**Gap between filled and empty levels and defect formation energy across oxygen interstitials in crystals that contain oxygen, computed values**

This report covers 9 oxygen interstitials in crystals that contain oxygen. Their gap between filled and empty levels and defect formation energy were obtained from PBEsol calculations carried out with Quantum ESPRESSO.

```
crystal	crystal structure	defect	gap between filled and empty levels (eV)	defect formation energy (eV)
Y2O3	P-3m1	O interstitial, cell of 31 atoms	3.922	0.4
Sr3TaAl3Si2O14	P321	O interstitial, cell of 47 atoms	4.297	1.2
MgZn2CdO4	Pm	O interstitial, cell of 33 atoms	0.839	1.3
HfTiO4	P2_1	O interstitial, cell of 25 atoms	2.428	1.7
MgGeO3	R32	O interstitial, cell of 41 atoms	2.965	2.1
Mg2SiSnO6	R3	O interstitial, cell of 41 atoms	2.932	2.3
BaNaZrNbO6	F-43m	O interstitial, cell of 31 atoms	0.720	2.9
K2TaNbO6	P4/mmm	O interstitial, cell of 31 atoms	0.365	4.6
SiO2	P4_2/mnm	O interstitial, cell of 25 atoms	5.284	9.6
```

The highest defect formation energy belongs to the O interstitial in SiO2 (9.6 eV), the lowest defect formation energy to the O interstitial in Y2O3 (0.4 eV). We looked for a trend between the defect formation energy and the gap between filled and empty levels here and found none worth stating.

These are neutral defects. Their energies are taken relative to the pure elements, with which atoms are exchanged.